**A table of Young's modulus, bulk modulus and volume per atom for crystals that contain chromium**

The following table gives calculated values for the Young's modulus, bulk modulus and volume per atom of 10 crystals that contain chromium. The calculations were carried out in UPET 0.3.1 with PET-OMat-S.

| crystal | structure | Young's modulus (GPa) | bulk modulus (GPa) | volume per atom (Å³) |
|---|---|---|---|---|
| LaCrGe2 | Cmcm | 60 | 77 | 21.7 |
| CrWO6 | P2_1 | 127 | 80 | 13.5 |
| HfCrAlC | P6_3mc | 252 | 142 | 13.9 |
| Cr3Si | Fm-3m | 227 | 159 | 11.8 |
| CrInO3 | R3c | 220 | 168 | 11.5 |
| TiCrN | P3m1 | 229 | 193 | 10.9 |
| HfTi2CrN4 | P2/m | 348 | 252 | 10.0 |
| Ti3CrCN3 | Cm | 389 | 255 | 9.5 |
| Ta4CrRu3N4 | I4mm | 334 | 274 | 12.0 |
| CrMoN2 | Pmm2 | 389 | 351 | 9.2 |

The table suggests a connection between bulk modulus and Young's modulus. Crystals with a higher bulk modulus usually show a higher Young's modulus as well. Not every crystal fits this picture. For CrInO3 the bulk modulus is 168 GPa, which is higher than the 142 GPa of HfCrAlC, but for HfCrAlC the Young's modulus is 252 GPa, and that of CrInO3, 220 GPa, is lower. Averaged over the 5 crystals that contain nitrogen, the bulk modulus comes to 265 GPa, compared with 125 GPa for the others. Of the crystals in the table, CrMoN2 has the highest bulk modulus, 351 GPa, and LaCrGe2 has the lowest, 77 GPa.